Crystals of space group P-4m2: Poisson's ratio, mean nearest-neighbour distance and density of states near the Fermi level

For 7 crystals of space group P-4m2, Poisson's ratio, mean nearest-neighbour distance and density of states near the Fermi level were calculated with r2SCAN, using VASP. The table gives the results.

| crystal | Poisson's ratio | mean nearest-neighbour distance (Å) | DOS within 0.2 eV of the Fermi level (states/eV per atom) |
|---|---|---|---|
| Ge3Sn | 0.2180 | 2.53 | 0.027 |
| Si3Pb | 0.2353 | 2.46 | 0.046 |
| SiGe2Pb | 0.2471 | 2.51 | 0.056 |
| Al2PN | 0.2702 | 2.06 | 0.044 |
| Th2AsPTe2 | 0.2926 | 3.08 | 0.251 |
| In2AsN | 0.3327 | 2.33 | 0.089 |
| SiPb3 | 0.3599 | 2.81 | 0.217 |

Density of states near the Fermi level and Poisson's ratio tend to rise together. A higher density of states near the Fermi level usually comes with a higher Poisson's ratio. Si3Pb and Al2PN go against this. Si3Pb has the higher density of states near the Fermi level (0.046 states/eV per atom against 0.044 states/eV per atom), yet its Poisson's ratio is lower: 0.2353 against 0.2702. SiPb3 has the highest Poisson's ratio in the table, 0.3599. Ge3Sn has the lowest, 0.2180.